# Effective hole mass and Debye temperature of crystals of three elements

Below are effective hole mass and Debye temperature of 10 crystals of three elements. None of the values is measured. They were computed in VASP 6.6.1 with PBEsol.

<table>
<tr><th>crystal</th><th>hole mass (mₑ)</th><th>elastic Debye temperature (K)</th></tr>
<tr><td>Cs4ICl3 (Im-3m)</td><td>0.83</td><td>148.32</td></tr>
<tr><td>Cd4HgTe5 (Imm2)</td><td>0.08</td><td>154.95</td></tr>
<tr><td>CdPb3F8 (Pm-3m)</td><td>2.32</td><td>240.86</td></tr>
<tr><td>MgBeSe2 (P3m1)</td><td>0.53</td><td>300.09</td></tr>
<tr><td>NbBiO4 (I4_1/amd)</td><td>0.64</td><td>306.89</td></tr>
<tr><td>K4HF3 (Pm-3m)</td><td>1.21</td><td>329.02</td></tr>
<tr><td>Na4H3Cl (Pm-3m)</td><td>1.30</td><td>424.26</td></tr>
<tr><td>MgCdO2 (Pmmn)</td><td>1.29</td><td>503.57</td></tr>
<tr><td>Li7NbO6 (R3)</td><td>1.19</td><td>690.62</td></tr>
<tr><td>B3AsP2 (Cmc2_1)</td><td>0.34</td><td>889.82</td></tr>
</table>

The effective hole mass spans from 0.08 mₑ for Cd4HgTe5 to 2.32 mₑ for CdPb3F8. In this set, the effective hole mass does not follow the Debye temperature in any clear way.